### Films that contain oxygen: ionisation energy, electron affinity and band gap

Values of ionisation energy, electron affinity and band gap are given for 18 films that contain oxygen. All were calculated with MS2 in VASP 6.6.1. Structures: relaxed with r2SCAN prior to the calculations reported here.

| crystal | crystal structure | film | ionisation energy (eV) | electron affinity (eV) | band gap (eV) |
|---|---|---|---|---|---|
| PbO2(100) | rutile | 12.5 Å | 7.71 | 7.4 | 0.29 |
| Zn2SnO4(010) | Pbam | 14.6 Å | 6.26 | 4.7 | 1.55 |
| SnO2(0001) | P3_221 | 6.3 Å | 7.91 | 6.3 | 1.64 |
| HfSnO4(100) | Cmmm | 16.9 Å | 7.47 | 5.8 | 1.66 |
| Ca2PbO4(010) | Pbam | 14.6 Å | 5.00 | 3.2 | 1.76 |
| MgSb2O6(100) | P4_2/mnm | 7.1 Å | 8.39 | 6.2 | 2.20 |
| NaNO2(010) | Imm2 | 13.5 Å | 6.59 | 4.2 | 2.39 |
| SiGeO4(010) | Cmmm | 9.2 Å | 7.74 | 5.3 | 2.48 |
| NbBiO4(110) | Cmc2_1 | 11.3 Å | 6.54 | 3.7 | 2.80 |
| MgO(10-10) | wurtzite | 8.6 Å | 5.50 | 2.4 | 3.10 |
| BiPO4(100) | Cmcm | 10.5 Å | 7.47 | 4.1 | 3.41 |
| NaMoO3F(010) | P2_1/m | 3.7 Å | 8.19 | 4.2 | 4.01 |
| YAsO4(110) | I4_1/amd | 5.0 Å | 7.74 | 3.7 | 4.03 |
| ZrO2(100) | P4_2/mnm | 9.7 Å | 7.65 | 3.4 | 4.25 |
| Y2O3(0001) | P-3m1 | 11.6 Å | 6.42 | 2.0 | 4.40 |
| KBrO3(11-20) | R3m | 11.9 Å | 6.69 | 2.3 | 4.41 |
| Al2O3(100) | C2/m | 11.6 Å | 7.04 | 2.2 | 4.87 |
| SiO2(100) | P4_12_12 | 5.0 Å | 8.75 | 2.4 | 6.30 |

Of all entries, SiO2(100) has the largest band gap, 6.30 eV, and PbO2(100) the smallest band gap, 0.29 eV. The table shows a tendency for the band gap to be smaller in crystals whose electron affinity is larger. The tendency does not hold in every case. Compare NaMoO3F(010) and Ca2PbO4(010): the former has the larger electron affinity (4.2 eV against 3.2 eV), but its band gap is larger (4.01 eV against 1.76 eV). Electron affinity: 6.2 eV (MgSb2O6(100)) against 4.7 eV (Zn2SnO4(010)). Band gap: 2.20 eV (MgSb2O6(100)) against 1.55 eV (Zn2SnO4(010)). Here too the electron affinity of MgSb2O6(100) is larger and its band gap is larger, contrary to the tendency. Among the 3 crystals that contain tin, the band gap averages 1.62 eV. The other crystals average 3.38 eV.